# Table of band gap and mean nearest-neighbour distance for crystals of space group I-4m2

The table lists the band gap and mean nearest-neighbour distance of 9 crystals of space group I-4m2, calculated with HSE06 in VASP.

\begin{tabular}{lrr}
\hline
crystal & band gap (eV) & mean nearest-neighbour distance (Å) \\
\hline
HfTiO4 & 3.84 & 1.974 \\
In2AgAsSe2 & 0.57 & 2.634 \\
ZrSnO4 & 5.03 & 2.055 \\
KLiHgTe2 & 1.34 & 3.055 \\
GaInAsP & 0.99 & 2.470 \\
SiGeSn2O8 & 3.68 & 1.748 \\
Al2In3P5 & 2.06 & 2.463 \\
Al2InAs3 & 1.88 & 2.493 \\
Sc2AgAsSe2 & 1.93 & 2.604 \\
\hline
\end{tabular}

- Among these crystals, the band gap is largest for ZrSnO4, at 5.03 eV, and smallest for In2AgAsSe2, at 0.57 eV.
- In general, the mean nearest-neighbour distance is smaller where the band gap is larger.
- The tendency fails for ZrSnO4 and SiGeSn2O8. Although ZrSnO4 has the larger band gap, 5.03 eV against 3.68 eV, its mean nearest-neighbour distance of 2.055 Å is larger than the 1.748 Å of SiGeSn2O8.
- A mean band gap of 4.18 eV is found for the 3 crystals that contain oxygen, against 1.46 eV for the remaining ones.